Worked example: volume per atom and density of crystals of space group Cmmm

Here 9 crystals of space group Cmmm are compared by their volume per atom and density, each value calculated with LDA as implemented in GPAW.

\begin{tabular}{lrr}
\hline
crystal & volume per atom (Å³) & density (g/cm³) \\
\hline
Te & 30.384 & 6.97 \\
SrCaPd4P4 & 16.381 & 6.87 \\
VCoS4 & 15.331 & 4.30 \\
RuW & 14.272 & 16.57 \\
Ta2O5 & 13.414 & 7.81 \\
TiNbO4 & 10.713 & 5.29 \\
MgBeC4 & 10.676 & 2.11 \\
CuBiH4 & 10.646 & 7.19 \\
Ta3WC4 & 10.528 & 15.27 \\
\hline
\end{tabular}

Within this table, volume per atom and density show no clear relation. Recall that the density equals the mean atomic mass over the volume per atom. If the mass is in u and the volume in Å³, a factor of 1.6605 converts the result to g/cm³. Of all entries, Te shows the largest volume per atom (30.384 Å³), while Ta3WC4 shows the smallest (10.528 Å³). For CuBiH4 the volume per atom is 10.646 Å³, for Ta3WC4 it is 10.528 Å³, nearly equal. Their density, however, is 7.19 g/cm³ and 15.27 g/cm³ respectively.